**Table of minimum optical phonon frequency and formation energy: crystals that contain ruthenium**

For 7 crystals that contain ruthenium we calculated the minimum optical phonon frequency and formation energy with SevenNet-0 in SevenNet 0.13.0. The values are set out in the following table.

```
crystal,structure,min. optical phonon at Γ (cm⁻¹),formation energy (eV/atom)
Sr2ZrRuO6,C2/m,55.59,-2.53
Al5Co2Ru3,P2/m,92.52,-0.68
Ni2PdRuSi4,Pm,89.93,-0.56
TiRuCN,R3m,40.18,-0.51
Co2Ni2RuSi10,I4mm,47.43,-0.43
Ru2SiGe,Heusler,-62.67,-0.39
Zn4CuRu,P6/mmm,-48.49,-0.09
```

Of the crystals listed, Zn4CuRu has the highest formation energy (−0.09 eV/atom) and Sr2ZrRuO6 the lowest (−2.53 eV/atom). There is a general tendency for the formation energy to be lower where the minimum optical phonon frequency is higher. This does not hold for every pair. Al5Co2Ru3 has the higher minimum optical phonon frequency (92.52 cm⁻¹ against 55.59 cm⁻¹ for Sr2ZrRuO6), yet its formation energy is higher: −0.68 eV/atom against −2.53 eV/atom. Negative entries in the phonon frequency table should be read as imaginary frequencies. They indicate that the structure is unstable as given.